## Density of states near the Fermi level, distance to the site's neighbours and change in volume per atom of point defects in crystals that contain barium

8 point defects in crystals that contain barium with their density of states near the Fermi level, distance to the site's neighbours and change in volume per atom, calculated with PBEsol in VASP.

| crystal | crystal structure | defect | DOS within 0.4 eV of the Fermi level (states/eV per atom) | mean distance to neighbours (Å) | change in volume (%) |
|---|---|---|---|---|---|
| BaBiO3 | C2/m | 16.7% C | 0.4 | 2.207 | 0.523 |
| BaAl4 | I4/mmm | Zn-doped, cell of 25 atoms | 0.3 | 2.620 | -0.913 |
| BaMoO3 | Cmmm | 25% Sc, +2% biaxial strain in the (110) plane | 0.3 | 2.091 | 1.256 |
| BaCuO2 | Cmcm | 6.25% N | 0.3 | 1.835 | 0.528 |
| BaAl9Fe2 | P6/mmm | 25% Cu | 0.3 | 2.517 | 0.757 |
| Ba2ZrTaO6 | P4/mmm | Sr-doped, cell of 30 atoms | 0.2 | 2.890 | -0.599 |
| BaNi2P4 | I4/mmm | La-doped, cell of 28 atoms | 0.3 | 3.463 | -1.374 |
| BaPd2 | cubic Laves | Pt-doped, cell of 24 atoms | 0.3 | 2.784 | -0.014 |

On the whole, the larger the distance to the site's neighbours, the smaller the change in volume per atom. BaMoO3 with 25% Sc and BaCuO2 with 6.25% N go against this. BaMoO3 with 25% Sc has the larger distance to the site's neighbours (2.091 Å against 1.835 Å) but a larger change in volume per atom (1.256 % against 0.528 %). Distance to the site's neighbours ranges from 1.835 Å for BaCuO2 with 6.25% N to 3.463 Å for La-doped BaNi2P4.